Change in volume per atom, maximum gap near the Fermi level and distance to the site's neighbours across lead-doped crystals

We run r2SCAN calculations in VASP on 13 lead-doped crystals and collect their change in volume per atom, maximum gap near the Fermi level and distance to the site's neighbours in the table below.

```
crystal,crystal structure,defect,change in volume (%),max. gap near the Fermi level (eV),mean distance to neighbours (Å)
CdTe,zinc blende,"Pb-doped, cell of 32 atoms",2.14,0.99,3.1048
LuScB2S6,R-3,"Pb-doped, cell of 40 atoms",1.36,1.77,2.8191
YSc5N6,Pmmm,"Pb-doped, cell of 24 atoms",2.26,0.80,2.3653
Al5B2As5P2,R3m,"Pb-doped, cell of 42 atoms",1.87,0.52,2.6946
TlCl,rock salt,"Pb-doped, cell of 32 atoms",-0.63,2.53,2.9673
GaCd2AgTe4,I-42m,"Pb-doped, cell of 32 atoms",2.53,0.30,2.9891
Al2GaInN4,P-42m,"Pb-doped, cell of 32 atoms",3.56,1.12,2.2848
LaYAl2O6,R32,"Pb-doped, cell of 40 atoms",6.13,2.19,2.2250
NaIO2F2,Cmcm,"Pb-doped, cell of 24 atoms",7.18,2.59,2.4366
CrCuS2,R3m,"Pb-doped, cell of 28 atoms",4.25,0.34,2.7884
Na2TaO3,C2/m,"Pb-doped, cell of 36 atoms",3.32,1.28,2.4808
GaAgTe2,I-42d,"Pb-doped, cell of 32 atoms",3.75,0.40,3.0965
ZnSnF6,R-3,"Pb-doped, cell of 32 atoms",0.95,3.33,2.0810
```

We find no clear link between maximum gap near the Fermi level and change in volume per atom across this table.